**Data brief: extinction coefficient at 193 nm, density and volume per atom of crystals that contain copper**

Calculations with r2SCAN in VASP gave the extinction coefficient at 193 nm, density and volume per atom of 14 crystals that contain copper, which are listed in the table. Mean atomic masses were taken from the chemical formulas, not from the calculations.

| crystal | structure | extinction coefficient at 193 nm | density (g/cm³) | volume per atom (Å³) | mean atomic mass (u) |
|---|---|---|---|---|---|
| Cu2HgGeTe4 | I-42m | 2.07 | 6.59 | 28.681 | 114 |
| Cu2HgGeTe3S | Cm | 2.00 | 6.43 | 26.307 | 102 |
| Cu2HgSnSe4 | I-42m | 1.70 | 6.40 | 24.711 | 95 |
| CuAgHgSiSe4 | I-4 | 1.59 | 6.16 | 24.107 | 89 |
| In4Cu4Se5S3 | Imm2 | 1.71 | 5.37 | 23.268 | 75 |
| Zn2Cu4GeSnSe8 | Amm2 | 1.88 | 5.58 | 22.468 | 76 |
| AlCuSe2 | R3m | 2.02 | 4.73 | 21.815 | 62 |
| Cu2HgGeS4 | I-42m | 1.39 | 5.51 | 19.903 | 66 |
| Cu4TeSe5 | I4/m | 1.62 | 6.92 | 18.626 | 78 |
| ZnCu2GeS4 | I-42m | 1.55 | 4.41 | 18.508 | 49 |
| Cu2GeS3 | Cm | 1.60 | 4.43 | 18.503 | 49 |
| Cu2GeS3 | Imm2 | 1.40 | 4.48 | 18.291 | 49 |
| ZnGa2In2CuO8 | Pm | 0.52 | 6.36 | 11.675 | 45 |
| CuAsN2 | C2 | 1.32 | 5.97 | 11.577 | 42 |

A larger volume per atom tended to go with a higher extinction coefficient at 193 nm. Against this, Cu2HgSnSe4 had a larger volume per atom than AlCuSe2 (24.711 Å³ and 21.815 Å³), while its extinction coefficient at 193 nm was lower (1.70 and 2.02). The highest extinction coefficient at 193 nm in the table belonged to Cu2HgGeTe4 (2.07), the lowest to ZnGa2In2CuO8 (0.52).